**Calculated density of states near the Fermi level and Fermi velocity across crystals of space group P4/mmm**

Calculations with rev-vdW-DF2 in VASP 6.6.1 supply the density of states near the Fermi level and Fermi velocity of the 10 crystals of space group P4/mmm gathered in the following table. Before these calculations, the structures were relaxed with another method, r2SCAN. Unlike the other columns, the mean atomic mass comes from the formula, not from the calculations.

\begin{tabular}{lrrr}
\hline
crystal & mean atomic mass (u) & DOS within 0.2 eV of the Fermi level (states/eV per atom) & mean Fermi velocity (×10⁵ m/s) \\
\hline
TiNbC2 & 41 & 0.330 & 6.25 \\
VCu3 & 60 & 0.737 & 3.63 \\
Ti2CuRu & 65 & 0.983 & 2.57 \\
Zr2AsN & 68 & 0.445 & 7.24 \\
ZnPbSeS & 96 & 0.221 & 6.90 \\
CdPbSeS & 108 & 0.153 & 6.38 \\
TiTaRu2 & 108 & 0.944 & 2.86 \\
GaSnTe2 & 111 & 0.547 & 5.99 \\
HgPbSeS & 130 & 0.304 & 5.76 \\
PdPt & 151 & 1.913 & 3.22 \\
\hline
\end{tabular}

Between CdPbSeS and PdPt lies the full spread in density of states near the Fermi level, from 0.153 states/eV per atom to 1.913 states/eV per atom. As a rule, the Fermi velocity tends to be lower where the density of states near the Fermi level is higher. An exception appears with Zr2AsN and CdPbSeS. Although Zr2AsN has the higher density of states near the Fermi level (0.445 states/eV per atom against 0.153 states/eV per atom), its Fermi velocity of 7.24 ×10⁵ m/s is higher than the 6.38 ×10⁵ m/s of CdPbSeS.